We start from 20 crystals of two elements. For each of them the table gives the Fermi velocity, volume per atom and maximum atomic spin moment, calculated at the AM05 level with SIESTA.

```
crystal             mean Fermi velocity (×10⁵ m/s)  volume per atom (Å³)  max. spin moment of an atom (μB)
Fe2Pd (Fmmm)                                   3.4                  12.6                              2.75
MnBi (NiAs type)                               5.3                  21.9                              3.41
Fe2Co (Fmmm)                                   3.5                  11.0                              2.48
MnTe (NiAs type)                               2.9                  21.9                              3.88
Fe3Au (Cu3Au type)                             3.6                  12.8                              2.58
TiW (P4/mmm)                                   3.7                  16.1                              0.00
CrC (rock salt)                                3.0                   8.2                              0.56
Ni3Au (Cu3Au type)                             2.1                  12.0                              0.51
Fe2Pt (P-3m1)                                  2.7                  12.9                              2.77
FePd (CsCl type)                               2.7                  13.5                              3.04
Ni2Pt (P-3m1)                                  2.8                  12.2                              0.73
AgRu (P4/mmm)                                  3.7                  15.0                              0.00
Fe2Ni (I4/mmm)                                 3.6                  10.8                              2.43
FeNi2 (I4/mmm)                                 3.5                  10.6                              2.48
MnFe2 (Fmmm)                                   3.1                  10.7                              2.10
NiAu (R-3m)                                    2.9                  13.9                              0.36
Co3Au (Cu3Au type)                             3.3                  12.0                              1.64
NiPt (R-3m)                                    3.3                  12.9                              0.74
CoAu (R-3m)                                    3.1                  14.1                              1.74
MnSe (zinc blende)                             1.8                  25.2                              4.55
```

We looked for a link between the volume per atom and the maximum atomic spin moment in this table and found none that is clear. With a volume per atom of 12.8 Å³ and 12.9 Å³, Fe3Au and NiPt are almost alike in this respect. Their maximum atomic spin moment is not: 2.58 μB against 0.74 μB. Among the crystals that contain manganese, 4 in number, the maximum atomic spin moment averages 3.48 μB. The other crystals average 1.55 μB.